The table below gives the elastic constant C11 and mean nearest-neighbour distance of 7 crystals that contain oxygen, calculated with PBEsol in VASP 6.6.1.

```
crystal            structure  C11 (GPa)  mean nearest-neighbour distance (Å)
ZnWO4                  F-43m      75.33                                 1.80
CaMoO4                I4_1/a     144.49                                 1.89
PbSb2O6                P-31m     227.37                                 2.07
Al3GaAg4O8              R-3m     287.57                                 1.97
GaBiO3      cubic perovskite     315.29                                 2.09
LaScO3      cubic perovskite     356.14                                 2.18
Zr2HfO6               I4/mmm     405.68                                 2.18
```

The mean nearest-neighbour distances and elastic constants C11 broadly rise together: crystals with a larger mean nearest-neighbour distance mostly show a higher elastic constant C11. One departure from the tendency involves PbSb2O6 and Al3GaAg4O8. Although PbSb2O6 has the larger mean nearest-neighbour distance of the two, at 2.07 Å against 1.97 Å, its elastic constant C11 of 227.37 GPa is lower than the 287.57 GPa of Al3GaAg4O8.